**Calculated effective electron mass and band gap for crystals that contain sulfur**

Below are the effective electron mass and band gap of 12 crystals that contain sulfur, all calculated with PBEsol in SIESTA. The crystal structures were relaxed with PBE before these calculations.

```
crystal        structure  electron mass (mₑ)  band gap (eV)
MnZn4S5             P3m1                2.74            0.4
Zn4Cd4TeSe3S4         Pm                0.09            0.5
CuBS2              I-42d                0.42            1.7
ZnCd7TeSe3S4          Pm                0.08            0.5
AuBS2              I-42d                0.23            1.6
Mg5ZnSe5S             Pm                0.19            2.2
Lu4S5O                Cm                0.45            1.7
Zr2AsP3S12            Pm                0.76            1.2
Y4S5O                 Cm                0.56            1.8
ZrAsPS6               Pm                0.71            1.1
TlReS4          I4_1/amd                0.71            0.7
AgBS2              I-42d                0.37            2.0
```

Looking at effective electron mass, MnZn4S5 comes out highest at 2.74 mₑ and ZnCd7TeSe3S4 lowest at 0.08 mₑ. Between the band gap and the effective electron mass there is no clear connection in these results. The series CuBS2 0.42 mₑ, AgBS2 0.37 mₑ, AuBS2 0.23 mₑ replaces one element by the next one down its group, and each step lowers the effective electron mass. Band gaps calculated with PBEsol are usually smaller than measured ones.